For 17 point defects in crystals that contain oxygen we calculated the gap between filled and empty levels and distance to the site's neighbours with r2SCAN0, using the unnamed plane-wave code. The results are collected in the table below.

| crystal | crystal structure | defect | gap between filled and empty levels (eV) | mean distance to neighbours (Å) |
|---|---|---|---|---|
| Ba3SrTa2O9 | P6_3/m | S-doped, cell of 30 atoms | 5.241 | 2.66 |
| Sc2O3 | C2/m | Se-doped, cell of 45 atoms | 4.957 | 2.50 |
| Ag3SO4F | P-43m | Na-doped, cell of 36 atoms | 3.770 | 2.39 |
| ZnSnO3 | R-3 | Ge-doped, cell of 40 atoms | 2.795 | 2.28 |
| LaGaS2O | Pbcm | P-doped, cell of 40 atoms | 2.028 | 2.25 |
| NbGaO4 | C2/m | S-doped, cell of 36 atoms | 4.851 | 2.24 |
| CaNi4O8 | R-3m | S-doped, cell of 26 atoms | 2.556 | 2.16 |
| ZnGa2O4 | spinel | Cd-doped, cell of 56 atoms | 5.560 | 2.10 |
| GeO2 | P4_2/mnm | Na-doped, cell of 48 atoms | 0.546 | 2.08 |
| Ca2PtO4 | Pbam | N-doped, cell of 28 atoms | 3.554 | 1.99 |
| Ta2VO6 | P4_2/mnm | Nb-doped, cell of 36 atoms | 2.469 | 1.98 |
| Bi2SiO5 | Cmc2_1 | Sb-doped, cell of 32 atoms | 2.356 | 1.94 |
| YGaO3 | Pnma | Al-doped, cell of 40 atoms | 7.567 | 1.92 |
| WO3 | P4/ncc | Rh-doped, cell of 32 atoms | 1.451 | 1.86 |
| ZrSiO4 | I4_1/amd | C-doped, cell of 36 atoms | 4.072 | 1.77 |
| Ga2O3 | C2/m | Be-doped, cell of 40 atoms | 3.749 | 1.69 |
| Na3InP2O8 | C2/m | Si-doped, cell of 56 atoms | 3.557 | 1.62 |

Values of the distance to the site's neighbours range from 1.62 Å for Si-doped Na3InP2O8 to 2.66 Å for S-doped Ba3SrTa2O9. For the crystals in the table, the gap between filled and empty levels and the distance to the site's neighbours appear to be unrelated. The gap between filled and empty levels of Na-doped Ag3SO4F (3.770 eV) is close to that of Be-doped Ga2O3 (3.749 eV), whereas their distances to the site's neighbours differ appreciably (2.39 Å and 1.69 Å).